Surface energy, mean nearest-neighbour distance, density of states near the Fermi level and work function of films that contain titanium

Using the unnamed code, the surface energy, mean nearest-neighbour distance, density of states near the Fermi level and work function of the 8 films that contain titanium collected in this table were computed with PBEsol.

```
crystal          crystal structure    film  surface energy (J/m²)  mean nearest-neighbour distance (Å)  DOS within 0.2 eV of the Fermi level (states/eV per atom)  work function (eV)
Ti2Ga(10-10)              P6_3/mmc  11.6 Å                  2.347                               2.5899                                                        1.5                 3.9
Ti3Al2Mo(10-10)              P-3m1   3.9 Å                  2.401                               2.6339                                                        1.4                 4.0
ZrTiCoSi2(100)               I-4m2   3.8 Å                  1.870                               2.4104                                                        1.0                 3.7
TiW7(010)                     Cmmm  11.2 Å                  3.398                               2.6833                                                        0.8                 4.8
TiSiGe(110)                   Fdd2   4.2 Å                  1.558                               2.5268                                                        0.7                 4.5
Ti2AlO5(001)                  Cmcm   4.8 Å                  1.554                               1.8077                                                        0.6                 3.5
TiTaCN(11-20)                  R3m   4.6 Å                  3.401                               2.0856                                                        0.5                 3.9
TiMoN2(10-10)                P-3m1  12.3 Å                  1.808                               2.0389                                                        0.4                 3.9
```

The smallest work function is found for Ti2AlO5(001) (3.5 eV), the largest work function for TiW7(010) (4.8 eV). Moving to entries with a larger mean nearest-neighbour distance, one usually finds that the work function is larger as well. One deviation concerns ZrTiCoSi2(100) and TiMoN2(10-10), where the mean nearest-neighbour distance is larger for ZrTiCoSi2(100) (2.4104 Å, compared with 2.0389 Å for TiMoN2(10-10)) but the work function of ZrTiCoSi2(100) (3.7 eV) is smaller than that of TiMoN2(10-10) (3.9 eV).